**Table of density and formation energy for crystals of four elements**

For 21 crystals of four elements, the density and formation energy were calculated with PBEsol in VASP. The results are listed in the table below.

```json
[
  {"crystal": "Hf2Nb3C2N3", "structure": "C2/m", "density (g/cm³)": 10.5, "formation energy (eV/atom)": -1.258},
  {"crystal": "ScV2BrN2", "structure": "P-6m2", "density (g/cm³)": 5.6, "formation energy (eV/atom)": -1.089},
  {"crystal": "Hf3SiGe2N8", "structure": "C2/m", "density (g/cm³)": 8.6, "formation energy (eV/atom)": -0.929},
  {"crystal": "Ni6PdIrSi8", "structure": "Pm", "density (g/cm³)": 7.3, "formation energy (eV/atom)": -0.604},
  {"crystal": "ZrWH2O6", "structure": "R-3", "density (g/cm³)": 6.8, "formation energy (eV/atom)": -2.010},
  {"crystal": "Mg2ZnCdTe4", "structure": "P3m1", "density (g/cm³)": 4.7, "formation energy (eV/atom)": -0.587},
  {"crystal": "GaIn3Sb2As2", "structure": "Pmm2", "density (g/cm³)": 5.6, "formation energy (eV/atom)": -0.119},
  {"crystal": "ScAl2Ga5O12", "structure": "R3", "density (g/cm³)": 5.5, "formation energy (eV/atom)": -2.444},
  {"crystal": "CoPt3Si2Ge2", "structure": "Pm", "density (g/cm³)": 12.0, "formation energy (eV/atom)": -0.594},
  {"crystal": "AlFe2Co4Si", "structure": "P4/nmm", "density (g/cm³)": 7.6, "formation energy (eV/atom)": -0.389},
  {"crystal": "Ti2Fe4SnC", "structure": "R-3m", "density (g/cm³)": 8.1, "formation energy (eV/atom)": 0.087},
  {"crystal": "ZrTiV4Si12", "structure": "P2", "density (g/cm³)": 4.7, "formation energy (eV/atom)": -0.581},
  {"crystal": "Au6AsPS6", "structure": "R3", "density (g/cm³)": 8.6, "formation energy (eV/atom)": -0.055},
  {"crystal": "TiNbMo2N4", "structure": "Cm", "density (g/cm³)": 8.1, "formation energy (eV/atom)": -0.988},
  {"crystal": "ZnSn2SeS2", "structure": "Imm2", "density (g/cm³)": 4.7, "formation energy (eV/atom)": -0.338},
  {"crystal": "Co2PtRu2Si10", "structure": "R3m", "density (g/cm³)": 6.3, "formation energy (eV/atom)": -0.473},
  {"crystal": "GaIn2AuP4", "structure": "Pmm2", "density (g/cm³)": 5.7, "formation energy (eV/atom)": -0.079},
  {"crystal": "Co3Ni7PdPt", "structure": "Pmmm", "density (g/cm³)": 10.9, "formation energy (eV/atom)": 0.038},
  {"crystal": "LuGaAsP", "structure": "Pmm2", "density (g/cm³)": 5.7, "formation energy (eV/atom)": -0.508},
  {"crystal": "Sr2TaAlO6", "structure": "C2/m", "density (g/cm³)": 6.8, "formation energy (eV/atom)": -3.202},
  {"crystal": "Al4GaAs4P", "structure": "R3m", "density (g/cm³)": 3.8, "formation energy (eV/atom)": -0.424}
]
```

No crystal in the table exceeds the density of CoPt3Si2Ge2, which is 12.0 g/cm³, and none falls below that of Al4GaAs4P, which is 3.8 g/cm³. Sorted by formation energy, the crystals show no systematic order in density.